**Results for crystals of three elements: minimum direct gap, density and formation energy**

Calculations with LDA in CP2K 2026.2 gave the minimum direct gap, density and formation energy shown below for 12 crystals of three elements.

| crystal | structure | minimum direct gap (eV) | density (g/cm³) | formation energy (eV/atom) |
|---|---|---|---|---|
| Mg4Se3S | Cm | 2.45 | 3.040 | -1.237 |
| Cd4TeSe3 | Pmm2 | 0.25 | 5.838 | -0.481 |
| Al5InSb6 | C222 | 1.16 | 4.648 | -0.181 |
| HgAl2Se4 | I-4 | 1.54 | 5.516 | -0.704 |
| AlBN2 | P-4m2 | 3.01 | 3.485 | -1.377 |
| Mo2TeSe3 | Cm | 1.12 | 7.322 | -0.550 |
| Zn4TeSe3 | P3m1 | 0.45 | 5.607 | -0.592 |
| NaCoO2 | R-3m | 0.93 | 5.320 | -1.590 |
| Ga4As3P | Pc | 0.71 | 5.150 | -0.350 |
| GaInSe2 | P-6m2 | 0.40 | 5.462 | -0.513 |
| Hg3Pb2Se5 | I-4m2 | 0.32 | 7.484 | -0.184 |
| Si2SnO6 | C222 | 3.61 | 3.216 | -2.447 |

Of all entries, Si2SnO6 has the largest minimum direct gap (3.61 eV). The smallest belongs to Cd4TeSe3 (0.25 eV). Most crystals with a higher density show a smaller minimum direct gap. Compare Mo2TeSe3 and GaInSe2. The density is 7.322 g/cm³ for Mo2TeSe3 and 5.462 g/cm³ for GaInSe2, and the minimum direct gap is 1.12 eV for Mo2TeSe3 and 0.40 eV for GaInSe2. The crystal with the higher density thus has the larger minimum direct gap, against the tendency.